For 11 point defects in crystals that contain palladium, the defect formation energy, outward shift of the neighbours and maximum shift of a host atom were calculated with PET-MAD-S 1.6 using UPET 0.3.1, and the results are collected in the table below.

```
crystal     crystal structure                                                                      defect  defect formation energy (eV)  mean outward shift of neighbours (Å)  max. shift of a host atom (Å)
PdS                    P4_2/m                                  Pd vacancy (site 1 of 3), cell of 31 atoms                           2.3                                  0.01                           0.07
BaPd2As2               P4/mmm                                                Pd vacancy, cell of 29 atoms                           0.9                                 -0.06                           0.08
PdPtSi2                Pmc2_1  Si-on-Pd antisite, −2% biaxial strain in the (001) plane, cell of 32 atoms                           2.7                                  0.01                           0.11
Li2AlPd                 F-43m                                         Pd-on-Al antisite, cell of 32 atoms                           0.5                                 -0.01                           0.12
CdPd5As                P4/mmm                                         Cd-on-As antisite, cell of 28 atoms                           1.9                                  0.13                           0.13
Mg4Pd3                    R-3                 Pd-on-Mg antisite (next to 7 Mg and 7 Pd), cell of 28 atoms                           1.8                                 -0.01                           0.15
Al3Pd2                  P-3m1                                         Al-on-Pd antisite, cell of 30 atoms                           0.1                                  0.05                           0.19
In2Pd3PCl                 R3m                                                Cl vacancy, cell of 27 atoms                           1.9                                 -0.07                           0.23
CaPd2As2               I4/mmm                                         As-on-Pd antisite, cell of 25 atoms                           2.3                                  0.23                           0.25
Rb2AgPdF6              I4/mmm                                                 F vacancy, cell of 29 atoms                           3.0                                 -0.20                           0.28
TiPd2PtSi4                 Pm                                         Si-on-Pt antisite, cell of 32 atoms                           2.1                                  0.00                           0.39
```

Of the crystals listed, the As-on-Pd antisite in CaPd2As2 has the largest outward shift of the neighbours, at 0.23 Å, and the F vacancy in Rb2AgPdF6 the smallest outward shift of the neighbours, at -0.20 Å. In this table the maximum shift of a host atom and the outward shift of the neighbours vary without any obvious connection to one another.

Defect energies are given for neutral defects, with atoms exchanged with the pure elements.